**Calculated formation energy and mean nearest-neighbour distance for crystals of space group I4/mmm**

Below are 14 crystals of space group I4/mmm. For each one, the table gives formation energy and mean nearest-neighbour distance. The values come from PET-OMat-S calculations in UPET.

| crystal | formation energy (eV/atom) | mean nearest-neighbour distance (Å) |
|---|---|---|
| InSn3 | 0.0285 | 3.325 |
| Ga2In3 | 0.0181 | 3.084 |
| AuSn2 | -0.0712 | 3.020 |
| Te5Se3 | 0.0813 | 3.010 |
| Hg5Te4S | 0.0247 | 2.891 |
| Ge5Te4S | -0.0688 | 2.839 |
| NbPd3 | -0.4215 | 2.784 |
| Ti2AlPt | -0.6873 | 2.741 |
| Al2NiPt5 | -0.6675 | 2.722 |
| Ti2Cu | -0.1245 | 2.710 |
| CsV2P2 | -0.5265 | 2.647 |
| Ta4Al3Co8Ag | -0.2414 | 2.523 |
| Cu3AuCl4 | -0.2392 | 2.523 |
| Zr2HfCN2 | -1.5763 | 2.292 |

Mean nearest-neighbour distance and formation energy tend to go together. Where the mean nearest-neighbour distance is larger, the formation energy is usually higher too. Ti2AlPt and Cu3AuCl4 are one exception. The mean nearest-neighbour distance of Ti2AlPt is larger (2.741 Å against 2.523 Å). But its formation energy is lower (-0.6873 eV/atom against -0.2392 eV/atom). NbPd3 and Ti2Cu are another exception. The mean nearest-neighbour distance of NbPd3 is larger, 2.784 Å against 2.710 Å. Yet its formation energy is lower: -0.4215 eV/atom against -0.1245 eV/atom. Group the crystals. 3 of them contain tellurium, with a mean formation energy of 0.0124 eV/atom. The others give a mean of -0.4099 eV/atom.